For 15 crystals that contain molybdenum we calculated the basal-plane product of resistivity and mean free path and volume per atom with r2SCAN, using the unnamed code. The results are collected in the table below.

| crystal | structure | basal-plane product of resistivity and mean free path (×10⁻¹⁶ Ω m²) | volume per atom (Å³) |
|---|---|---|---|
| MoB | WC type | 6.7 | 11.349 |
| WMoC | R3m | 7.5 | 12.363 |
| MoGeC2 | R3m | 16.0 | 12.492 |
| CuRuMo2 | P4mm | 9.8 | 14.195 |
| TaV2MoGe2 | P4mm | 9.8 | 14.845 |
| PtWMo2 | P4/mmm | 6.4 | 15.448 |
| W3Mo2 | I4/mmm | 7.8 | 15.795 |
| TaMo2 | I4/mmm | 8.8 | 16.318 |
| TiTa2Mo3 | P4/mmm | 5.3 | 16.352 |
| Ta2WMo3 | P4/mmm | 8.5 | 16.360 |
| TaWMo | P3m1 | 9.5 | 16.385 |
| Ta2NbMo3 | P4/mmm | 6.8 | 16.632 |
| Nb2Mo | P-3m1 | 5.5 | 17.091 |
| Zr3Mo2 | R-3m | 13.9 | 19.691 |
| MoSb | WC type | 15.9 | 19.740 |

Of the crystals listed, MoGeC2 has the largest basal-plane product of resistivity and mean free path (16.0 ×10⁻¹⁶ Ω m²) and TiTa2Mo3 has the smallest basal-plane product of resistivity and mean free path (5.3 ×10⁻¹⁶ Ω m²). Comparing the basal-plane product of resistivity and mean free path column with the volume per atom column, we find no clear pattern between the two. Although the basal-plane product of resistivity and mean free path of MoB (6.7 ×10⁻¹⁶ Ω m²) almost matches that of Ta2NbMo3 (6.8 ×10⁻¹⁶ Ω m²), the volume per atom does not: 11.349 Å³ against 16.632 Å³.